Band gap, electron affinity and ionisation energy in a set of sheets that contain oxygen

In this example we look at 7 sheets that contain oxygen. For each of them the table gives the band gap, electron affinity and ionisation energy, all calculated with PBE using CP2K. Before these calculations, the crystal structures had already been relaxed with a different method, rev-vdW-DF2.

```
crystal	form	band gap (eV)	electron affinity (eV)	ionisation energy (eV)
SnPbO2	single layer	2.48	2.06	4.5
HfSnO3	single layer	3.66	1.80	5.5
WO2	3 layers	1.15	5.08	6.2
WBr2O2	2 layers	0.69	6.06	6.8
NiPtO4	single layer	0.58	6.80	7.4
CdMoTeO6	2 layers	3.05	4.91	8.0
WO2F2	2 layers	2.03	6.80	8.8
```

- There is a clear inverse trend between the band gap and the electron affinity. On the whole, the crystals with a larger band gap show a smaller electron affinity.
- An exception can be found in WO2F2 and WBr2O2. With 2.03 eV, WO2F2 has a larger band gap than WBr2O2 with 0.69 eV, yet its electron affinity (6.80 eV) is larger than the electron affinity of WBr2O2 (6.06 eV).
- Reading down the column, we find that the band gap is largest for HfSnO3, at 3.66 eV, and smallest for NiPtO4, at 0.58 eV.
- Averaged over the 3 crystals that contain tungsten, the band gap is 1.29 eV. For all the other crystals, the average is 2.44 eV.